Below are the work function and net spin moment per atom of 11 films that contain manganese. We calculated them with PBE, using Quantum ESPRESSO.

```
crystal            crystal structure                    film  work function (eV)  net moment per atom (μB)
Mn3Fe3Ge8Pb4(100)                  –  9 Å, Pb at the surface               3.835                      0.64
MnAlGe(100)                   P4/nmm                   9.7 Å               4.591                      0.79
MnGaNi2(100)                  I4/mmm                   5.7 Å               4.361                      1.10
MnAlNi(11-20)               P6_3/mmc                   8.3 Å               4.715                      1.15
Mn2GaSi(100)                  Pmn2_1                   7.7 Å               4.478                      1.30
MnFeTe2(10-10)                 P-3m1                  14.4 Å               4.645                      1.33
MnNi3(111)                Cu3Au type                   8.2 Å               4.770                      1.36
MnGa(110)                     P4/mmm                  11.5 Å               4.552                      1.45
MnFe2(010)                      Cmmm                   8.0 Å               4.818                      2.04
MnS(001)                   rock salt                   5.1 Å               4.306                      2.37
MnFe3Co(0001)                      –  8 Å, Mn at the surface               3.670                      2.75
```

Of all the crystals here, MnFe2(010) has the largest work function: 4.818 eV. At the other end sits MnFe3Co(0001), with 3.670 eV. Do not look for a pattern between net spin moment per atom and work function here. The table shows none.